# Values of elastic constant C11 and lattice parameter a obtained for crystals with the cubic Laves structure

For 10 crystals with the cubic Laves structure, the elastic constant C11 and lattice parameter a were calculated with PBEsol using VASP 6.6.1, and the results are given in the following table.

\begin{tabular}{lrr}
\hline
crystal & C11 (GPa) & a (Å) \\
\hline
Au2Pb & 129.68 & 7.951 \\
Au2Bi & 154.47 & 7.941 \\
ZrCd2 & 163.81 & 7.901 \\
SrIr2 & 234.14 & 7.648 \\
SrRh2 & 175.72 & 7.627 \\
SrCo2 & 96.94 & 7.323 \\
HfIr2 & 430.13 & 7.320 \\
ZrV2 & 175.97 & 7.257 \\
ZrFe2 & 245.73 & 6.920 \\
TiNi2 & 306.96 & 6.617 \\
\hline
\end{tabular}

The elastic constant C11 ranged from 96.94 GPa for SrCo2 to 430.13 GPa for HfIr2. On the whole, where the elastic constant C11 was higher, the lattice parameter a was smaller. Compared with SrCo2, ZrCd2 had a higher elastic constant C11, 163.81 GPa against 96.94 GPa, and yet a larger lattice parameter a, 7.901 Å against 7.323 Å, contrary to the tendency. Along the series SrCo2 96.94 GPa, SrRh2 175.72 GPa, SrIr2 234.14 GPa, where one element was exchanged for its heavier neighbour in the group, the elastic constant C11 rose throughout.